For 10 crystals of three elements, the mean nearest-neighbour distance, formation energy and minimum direct gap shown below come from calculations with PBE+D3, run in GPAW. Unlike the other columns, the mean atomic mass needs no calculation, since the formula alone fixes it.

```json
[
  {"crystal": "Mg3ZnS4", "structure": "P4/mmm", "mean atomic mass (u)": 33, "mean nearest-neighbour distance (Å)": 2.56, "formation energy (eV/atom)": -1.3185, "minimum direct gap (eV)": 1.67},
  {"crystal": "GaInS2", "structure": "P-6m2", "mean atomic mass (u)": 62, "mean nearest-neighbour distance (Å)": 2.45, "formation energy (eV/atom)": -0.6567, "minimum direct gap (eV)": 0.98},
  {"crystal": "Ga4Se3S", "structure": "P3m1", "mean atomic mass (u)": 68, "mean nearest-neighbour distance (Å)": 2.45, "formation energy (eV/atom)": -0.6339, "minimum direct gap (eV)": 0.85},
  {"crystal": "CdIBr", "structure": "P3m1", "mean atomic mass (u)": 106, "mean nearest-neighbour distance (Å)": 2.89, "formation energy (eV/atom)": -0.9342, "minimum direct gap (eV)": 2.18},
  {"crystal": "CsGeI3", "structure": "cubic perovskite", "mean atomic mass (u)": 117, "mean nearest-neighbour distance (Å)": 3.24, "formation energy (eV/atom)": -1.1452, "minimum direct gap (eV)": 0.58},
  {"crystal": "CsSrI3", "structure": "cubic perovskite", "mean atomic mass (u)": 120, "mean nearest-neighbour distance (Å)": 3.45, "formation energy (eV/atom)": -1.9642, "minimum direct gap (eV)": 3.95},
  {"crystal": "CsBaI3", "structure": "cubic perovskite", "mean atomic mass (u)": 130, "mean nearest-neighbour distance (Å)": 3.61, "formation energy (eV/atom)": -1.9482, "minimum direct gap (eV)": 3.74},
  {"crystal": "ZnPbTe2", "structure": "P3m1", "mean atomic mass (u)": 132, "mean nearest-neighbour distance (Å)": 2.79, "formation energy (eV/atom)": -0.2754, "minimum direct gap (eV)": 0.98},
  {"crystal": "Cd2PbTe3", "structure": "P3m1", "mean atomic mass (u)": 136, "mean nearest-neighbour distance (Å)": 2.87, "formation energy (eV/atom)": -0.3224, "minimum direct gap (eV)": 1.18},
  {"crystal": "CsPbI3", "structure": "cubic perovskite", "mean atomic mass (u)": 144, "mean nearest-neighbour distance (Å)": 3.42, "formation energy (eV/atom)": -1.3121, "minimum direct gap (eV)": 1.32}
]
```

CsSrI3 tops the list for minimum direct gap with 3.95 eV, while CsGeI3 comes last with 0.58 eV. By and large, the higher the formation energy, the smaller the minimum direct gap. Not every pair fits. With a formation energy of −0.3224 eV/atom, Cd2PbTe3 is ahead of CsGeI3 at −1.1452 eV/atom, but its minimum direct gap of 1.18 eV is larger than the 0.58 eV of CsGeI3. A further case is CdIBr set beside CsPbI3. Here the higher formation energy belongs to CdIBr, −0.9342 eV/atom against −1.3121 eV/atom, yet CdIBr comes out with a minimum direct gap of 2.18 eV, which is larger than the 1.32 eV of CsPbI3. Split the table in two. The 5 crystals that contain iodine average 2.35 eV in minimum direct gap, the remainder 1.13 eV.